We start from a table of 6 crystals of the CsCl type that contain iridium. The columns give the lattice parameter a and density, which were obtained from r2SCAN calculations run in GPAW. The mean atomic mass needs no calculation of the electronic structure. The formula is enough to give it.

| crystal | a (Å) | mean atomic mass (u) | density (g/cm³) |
|---|---|---|---|
| ScIr | 3.22 | 119 | 11.839 |
| GaIr | 3.03 | 131 | 15.643 |
| LuIr | 3.34 | 184 | 16.390 |
| IrPb | 3.36 | 200 | 17.441 |
| HfIr | 3.27 | 185 | 17.580 |
| AuIr | 3.18 | 195 | 20.061 |

Of all the crystals listed, AuIr has the highest density, 20.061 g/cm³, while ScIr has the lowest, 11.839 g/cm³. Comparing the columns, crystals with a higher density mostly have a higher mean atomic mass as well. An exception appears with HfIr and IrPb. Although HfIr has the higher density (17.580 g/cm³ against 17.441 g/cm³), its mean atomic mass of 185 u is lower than the 200 u of IrPb. Density follows from two numbers: the mean atomic mass and the volume per atom. Dividing the first (in u) by the second (in Å³) and multiplying by 1.6605 gives g/cm³.